# Band gaps across crystals of space group Amm2

We ran LAK calculations in VASP 6.6.1 on 8 crystals of space group Amm2, and what you see in the table are the resulting band gaps. The structures weren't relaxed again. They had been relaxed with LDA before. The mean atomic mass isn't something we calculated. It follows directly from the formula.

| crystal | mean atomic mass (u) | band gap (eV) |
|---|---|---|
| Mg3Hf3Tl2 | 127 | 0.00 |
| RbNa5S6 | 33 | 1.46 |
| Mg3Zr3Tl2 | 94 | 0.00 |
| ScVPb2O6 | 61 | 2.20 |
| In4Sb3N | 105 | 0.00 |
| KNa5S6 | 29 | 1.47 |
| VAlPb2O6 | 59 | 1.16 |
| Al4Sb3N | 61 | 0.00 |

Now compare band gap with mean atomic mass: crystals with a larger band gap mostly have a lower mean atomic mass. Not every crystal fits, though. ScVPb2O6 has a band gap of 2.20 eV against 1.46 eV for RbNa5S6, but its mean atomic mass, at 61 u, is higher than the 33 u of RbNa5S6.